Below are the band gap, Debye temperature and mean nearest-neighbour distance of 17 crystals that contain gallium, all calculated with PBE using VASP.

| crystal | structure | band gap (eV) | elastic Debye temperature (K) | mean nearest-neighbour distance (Å) |
|---|---|---|---|---|
| Ga2InP3 | Imm2 | 1.026 | 371.0 | 2.4118 |
| GaIn2Sb3 | Imm2 | 0.000 | 205.2 | 2.7555 |
| AlGa3P4 | P-4m2 | 1.620 | 449.0 | 2.3823 |
| GaInO3 | P6_3/mmc | 1.299 | 488.7 | 2.0175 |
| GaPt3 | Cu3Au type | 0.000 | 284.9 | 2.7869 |
| Sc3AlGa2N6 | C2/m | 1.279 | 701.4 | 2.1450 |
| Ga2TlP3 | I-4m2 | 0.332 | 319.0 | 2.4363 |
| Ga3BP4 | P-43m | 1.107 | 502.2 | 2.1747 |
| Al5GaAsP5 | Pmm2 | 1.448 | 484.5 | 2.3901 |
| Cs2NaGaF6 | Fm-3m | 5.798 | 246.9 | 2.2426 |
| Al2Ga3InSb6 | P3m1 | 0.000 | 240.4 | 2.7048 |
| AlGaIn2AsP3 | Pmm2 | 0.825 | 337.6 | 2.4592 |
| Ga5SbAs2P2 | R3m | 0.000 | 213.4 | 2.4478 |
| Ga4SbP3 | P-43m | 0.350 | 361.0 | 2.4428 |
| Ga2InAsP2 | Imm2 | 0.468 | 339.0 | 2.4499 |
| Al2GaAsP2 | Imm2 | 1.482 | 438.2 | 2.3988 |
| Li3AlGa2O6 | P31m | 1.025 | 523.7 | 1.8108 |

At the top of the Debye temperature range is Sc3AlGa2N6 with 701.4 K, and at the bottom is GaIn2Sb3 with 205.2 K. Crystals with a larger mean nearest-neighbour distance mostly have a lower Debye temperature. Against this trend, Ga4SbP3 has a Debye temperature of 361.0 K, which is higher than the 246.9 K of Cs2NaGaF6, although its mean nearest-neighbour distance of 2.4428 Å is larger than the 2.2426 Å of Cs2NaGaF6.

As a rule, PBE gives band gaps smaller than those found by measurement.